Listed below are 10 crystals of four elements. For each, the volume per atom and bulk modulus were calculated with PET-MAD-S 1.6, using UPET 0.3.1.

| crystal | structure | volume per atom (Å³) | bulk modulus (GPa) |
|---|---|---|---|
| VWCN | Pmn2_1 | 9.6 | 310.75 |
| NbV2CN2 | Immm | 9.6 | 270.31 |
| NbVMo2O8 | P2/m | 10.8 | 233.89 |
| W2MoSi5Ge | P1 | 13.5 | 192.59 |
| Sc2Cu3Ru3C2 | Pmmm | 13.0 | 173.39 |
| ScAl3Ga4P8 | Fmm2 | 21.1 | 77.87 |
| Al12SbAs8P3 | Cm | 22.8 | 68.12 |
| MgCd3SeS3 | Pm | 25.5 | 56.95 |
| ZnHg2Te2S | P3m1 | 30.0 | 45.00 |
| Ca4ZrHf3Te12 | P-1 | 31.1 | 44.67 |

For the 3 crystals that contain vanadium, the volume per atom averages 10.0 Å³. For all others it averages 22.4 Å³. A larger volume per atom tends to go with a lower bulk modulus. The rule does not hold for every pair. W2MoSi5Ge and Sc2Cu3Ru3C2 form an exception. The volume per atom of W2MoSi5Ge is 13.5 Å³, against 13.0 Å³ for Sc2Cu3Ru3C2. The bulk modulus of W2MoSi5Ge is 192.59 GPa, which is higher than the 173.39 GPa of Sc2Cu3Ru3C2.